### Computed volume per atom and density across crystals of space group P4/nmm

Collected here are the volume per atom and density of 15 crystals of space group P4/nmm, as obtained from PBE calculations in the unnamed code. No calculation is needed for the mean atomic mass, which is given by the formula.

\begin{tabular}{lrrr}
\hline
crystal & volume per atom (Å³) & mean atomic mass (u) & density (g/cm³) \\
\hline
KTi & 37.01 & 43 & 1.95 \\
KGe2 & 28.00 & 61 & 3.65 \\
BaMgPF & 22.48 & 53 & 3.91 \\
BaMgAsF & 23.63 & 64 & 4.49 \\
BaMgSbF & 26.51 & 76 & 4.74 \\
CaSbC & 20.20 & 58 & 4.76 \\
SnO & 18.99 & 67 & 5.89 \\
Ti4RuC & 14.20 & 51 & 5.93 \\
Sn3Se2 & 28.54 & 103 & 5.98 \\
LaRuAsO & 18.41 & 83 & 7.46 \\
NbSb & 20.97 & 107 & 8.50 \\
W2Si & 14.91 & 132 & 14.69 \\
Pt2Se & 17.59 & 156 & 14.76 \\
HfIr2 & 17.39 & 188 & 17.92 \\
Os & 14.34 & 190 & 22.03 \\
\hline
\end{tabular}

In most cases, a crystal with a larger volume per atom has a lower density. For Sn3Se2 and BaMgPF the tendency does not hold. With 28.54 Å³, the volume per atom of Sn3Se2 is larger than the 22.48 Å³ of BaMgPF, yet its density, 5.98 g/cm³, is higher than 3.91 g/cm³. Since density is mean atomic mass divided by volume per atom, a larger volume can be offset by heavier atoms. This is what happens for Sn3Se2, whose atoms average 103 u against 53 u for BaMgPF, which makes Sn3Se2 the denser crystal.